Effective electron mass, effective hole mass, band gap and mean nearest-neighbour distance calculated for crystals of space group I-4 that contain selenium

This table records the calculated effective electron mass, effective hole mass, band gap and mean nearest-neighbour distance for 7 crystals of space group I-4 that contain selenium. All calculations were done with r2SCAN in VASP 6.6.1.

```
crystal,electron mass (mₑ),hole mass (mₑ),band gap (eV),mean nearest-neighbour distance (Å)
Na2AlBSe4,0.2,0.5,3.351,2.33
Li2AlInSe4,0.3,0.6,2.740,2.46
ZnGa2Se4,0.2,0.3,2.025,2.43
Ga4SeC2S,0.3,0.3,1.779,2.11
GaInHgSe4,0.1,0.3,1.213,2.49
In2HgSe4,0.1,0.3,1.040,2.62
InCu2BSe4,0.1,0.3,0.973,2.24
```

A larger effective hole mass tended to go with a larger band gap in this set. The tendency did not hold for Li2AlInSe4 and Na2AlBSe4. Although the effective hole mass of Li2AlInSe4 was larger (0.6 mₑ, compared with 0.5 mₑ), its band gap came out smaller (2.740 eV, compared with 3.351 eV). The band gap ranged from 0.973 eV for InCu2BSe4 to 3.351 eV for Na2AlBSe4, so these two crystals had the smallest and the largest band gap in the set.